Crystals that contain iridium: density of states near the Fermi level, minimum optical phonon frequency and phonon-limited resistivity at 300 K

Here 10 crystals that contain iridium are compared by their density of states near the Fermi level, minimum optical phonon frequency and phonon-limited resistivity at 300 K, each value calculated with PBEsol as implemented in the unnamed plane-wave code.

| crystal | structure | DOS within 0.2 eV of the Fermi level (states/eV per atom) | min. optical phonon at Γ (cm⁻¹) | resistivity from phonons at 300 K (μΩ cm) |
|---|---|---|---|---|
| In3Ir2 | P-3m1 | 0.6 | 91.00 | 17.51 |
| Al7Ir | Cmmm | 0.3 | 94.51 | 15.56 |
| AlCuIrRu | P3m1 | 0.6 | 94.70 | 23.17 |
| NbAl2Ir | P4/mmm | 0.6 | 97.09 | 19.95 |
| AgIrWMo | Pmm2 | 0.7 | 101.10 | 27.66 |
| NiAgIr2 | P4/mmm | 1.4 | 110.69 | 14.06 |
| TiIr3 | Cu3Au type | 0.7 | 133.64 | 11.51 |
| HfIr3 | Cu3Au type | 0.7 | 134.62 | 10.99 |
| ZrIr3 | Cu3Au type | 0.7 | 142.18 | 10.16 |
| IrRu5 | R32 | 0.8 | 160.60 | 7.24 |

Next, set phonon-limited resistivity at 300 K against minimum optical phonon frequency. On the whole, the crystals with a higher phonon-limited resistivity at 300 K are those with a lower minimum optical phonon frequency. Compare AgIrWMo with In3Ir2. With 27.66 μΩ cm against 17.51 μΩ cm, AgIrWMo has the higher phonon-limited resistivity at 300 K, and still its minimum optical phonon frequency is higher: 101.10 cm⁻¹ against 91.00 cm⁻¹. Of all entries, AgIrWMo shows the highest phonon-limited resistivity at 300 K (27.66 μΩ cm), while IrRu5 shows the lowest (7.24 μΩ cm). Consider the series TiIr3 11.51 μΩ cm, ZrIr3 10.16 μΩ cm, HfIr3 10.99 μΩ cm. One element moves down its group at each step, yet the phonon-limited resistivity at 300 K does not change in one direction throughout.